**Computed volume per atom and density for crystals of space group R-3m**

Listed below are the volume per atom and density of 15 crystals of space group R-3m, as calculated with r2SCAN using VASP. Unlike the other columns, the mean atomic mass is not obtained from the calculations but from the formula of each crystal.

| crystal | volume per atom (Å³) | density (g/cm³) | mean atomic mass (u) |
|---|---|---|---|
| Hf3VN4 | 10.8 | 12.29 | 80.31 |
| Hf3Nb2C5 | 11.9 | 10.89 | 78.13 |
| ZrTaC2 | 12.0 | 10.24 | 74.05 |
| TaNb3N4 | 10.7 | 9.98 | 64.46 |
| AlRu | 13.9 | 7.66 | 64.03 |
| HfTiC2 | 11.3 | 9.17 | 62.59 |
| Si2Ge3 | 21.7 | 4.20 | 54.81 |
| Ti3Nb2N5 | 10.0 | 6.62 | 39.94 |
| NbAlN2 | 9.5 | 6.48 | 36.98 |
| CuCrO2 | 11.0 | 5.58 | 36.88 |
| ZrTi3N4 | 10.2 | 5.94 | 36.36 |
| MgZrN2 | 11.4 | 5.21 | 35.89 |
| Al4InN5 | 9.1 | 5.35 | 29.28 |
| Li2Mn3GaO8 | 9.6 | 4.64 | 26.89 |
| MgTiN2 | 9.8 | 4.26 | 25.05 |

The highest density in the table is found for Hf3VN4, at 12.29 g/cm³, and the lowest for Si2Ge3, at 4.20 g/cm³. Where the mean atomic mass is higher, the density is mostly higher too.

An exception to this trend is Si2Ge3: its mean atomic mass is higher than that of ZrTi3N4 (54.81 u vs 36.36 u), yet its density is lower (4.20 g/cm³ vs 5.94 g/cm³). Although the atoms of Si2Ge3 are heavier, Si2Ge3 is the less dense of the two, because they take up more room (21.7 Å³ per atom against 10.2 Å³ for ZrTi3N4). When the crystals are divided according to whether they contain hafnium, the mean density is 10.78 g/cm³ for the 3 that do and 6.35 g/cm³ for those that do not.